### Computed defect formation energy and maximum gap near the Fermi level for a set of point defects in crystals that contain sulfur

Listed below are the defect formation energy and maximum gap near the Fermi level of 13 point defects in crystals that contain sulfur, each computed at the PBEsol level with VASP 6.6.1.

```
crystal,crystal structure,defect,defect formation energy (eV),max. gap near the Fermi level (eV)
In2CS,R3m,"S-on-C antisite, cell of 28 atoms",-2.56,0.45
SiSnSe2S2,C2,"Si-on-Sn antisite, +3% biaxial strain in the (001) plane, cell of 30 atoms",-0.44,1.75
GeSnTeS,R3m,"S-on-Te antisite, cell of 28 atoms",-0.21,0.23
Ge6TeSe2S3,P3m1,"Te-on-S antisite (site 2 of 3), cell of 36 atoms",0.64,0.24
Li2AlInS4,I-4,"In-on-Al antisite, cell of 32 atoms",1.44,2.69
NaYS2,R-3m,"S interstitial, cell of 29 atoms",1.49,2.05
MgZn2S3,P3m1,"S interstitial, cell of 25 atoms",1.72,1.96
GaCuSeS,I2_12_12_1,"Se interstitial, cell of 33 atoms",2.21,0.51
PdPtS4,–,"Pd vacancy, sheet, cell of 35 atoms",2.83,0.45
Cd6Te2Se3S,P3m1,"Se-on-Cd antisite (site 1 of 6), cell of 36 atoms",3.11,0.21
Zn4SeS3,P3m1,"Se vacancy, cell of 31 atoms",3.30,1.32
Zn2SeS,R3m,"Se vacancy (site 1 of 2), cell of 31 atoms",3.44,1.42
Cd2HgS3,P3m1,"Cd vacancy (site 1 of 4), cell of 35 atoms",3.74,0.43
```

Among these crystals, the maximum gap near the Fermi level reached its maximum of 2.69 eV for the In-on-Al antisite in Li2AlInS4 and its minimum of 0.21 eV for the Se-on-Cd antisite in Cd6Te2Se3S. No clear relation between the maximum gap near the Fermi level and the defect formation energy was found in this table. Grouping the crystals showed that the 3 that contain tellurium had an average maximum gap near the Fermi level of 0.23 eV, while the remaining ones had an average of 1.30 eV. The defects carried no charge, and the pure elements served as the reference for exchanged atoms in their energies.